Values of electron affinity, mean nearest-neighbour distance and surface energy in films with (110) faces

Calculated electron affinity, mean nearest-neighbour distance and surface energy (method optB88-vdW, code CP2K) are tabulated for 7 films with (110) faces.

```
crystal       crystal structure    film  electron affinity (eV)  mean nearest-neighbour distance (Å)  surface energy (J/m²)
SnS2(110)                  Pa-3   4.5 Å                     4.6                               2.3386                   0.07
PtI2(110)                P2_1/c  10.3 Å                     5.1                               2.6636                   0.34
SnS(110)                   Pnma   7.6 Å                     4.0                               2.6078                   0.51
ZnSnAs2(110)              I-42d   4.1 Å                     4.2                               2.5236                   0.58
Ta2O5(110)                 Cmmm  11.1 Å                     4.3                               1.9007                   0.87
CdO(110)            zinc blende   5.5 Å                     5.0                               2.1398                   0.95
YIrC2(110)                 Amm2   8.5 Å                     3.7                               1.8138                   1.52
```

A larger mean nearest-neighbour distance mostly goes with a lower surface energy. The trend does not hold for SnS(110) compared with SnS2(110). With a mean nearest-neighbour distance of 2.6078 Å against 2.3386 Å, SnS(110) still has the higher surface energy, 0.51 J/m² against 0.07 J/m². Of all entries, the mean nearest-neighbour distance is largest for PtI2(110), at 2.6636 Å, and smallest for YIrC2(110), at 1.8138 Å.